# Films with (110) faces: calculated surface energy and mean nearest-neighbour distance

The table lists the surface energy and mean nearest-neighbour distance of 15 films with (110) faces, calculated with MACE-MPA-0 in MACE.

```
crystal        crystal structure    film  surface energy (J/m²)  mean nearest-neighbour distance (Å)
BN(110)              zinc blende   5.1 Å                   2.63                               1.4833
HfSiO4(110)                F-43m   5.8 Å                   1.39                               1.6773
Ti3Pb2O8(110)               C2/m   5.3 Å                   0.51                               1.9404
HfO2(110)               P4_2/mnm  13.8 Å                   0.87                               2.0271
ScInN2(110)               P4/mmm   6.9 Å                   1.01                               2.2479
CoNiSi(110)         half-Heusler   9.5 Å                   1.53                               2.3051
GaP(110)             zinc blende   3.8 Å                   0.67                               2.3113
AlCoCu(110)         half-Heusler   5.8 Å                   1.22                               2.3476
MnFeNi2(110)                Pmmm   4.2 Å                   1.77                               2.4026
Ga2RhRu(110)             Heusler   6.3 Å                   1.62                               2.5878
LiSc2Pt(110)             Heusler   4.7 Å                   0.98                               2.6875
Mo(110)                      bcc  19.8 Å                   2.76                               2.7042
MgPd(110)              CsCl type   6.8 Å                   1.08                               2.7070
MgAu(110)              CsCl type  11.5 Å                   0.71                               2.8380
LaP(110)               rock salt  12.7 Å                   1.18                               2.9167
```

- The surface energy is highest for Mo(110), at 2.76 J/m², and lowest for Ti3Pb2O8(110), at 0.51 J/m².
- Within this set, the mean nearest-neighbour distance and the surface energy vary largely independently of each other.
- A similar mean nearest-neighbour distance does not guarantee a similar surface energy: Mo(110) and MgPd(110) have a mean nearest-neighbour distance of 2.7042 Å and 2.7070 Å, but a surface energy of 2.76 J/m² and 1.08 J/m².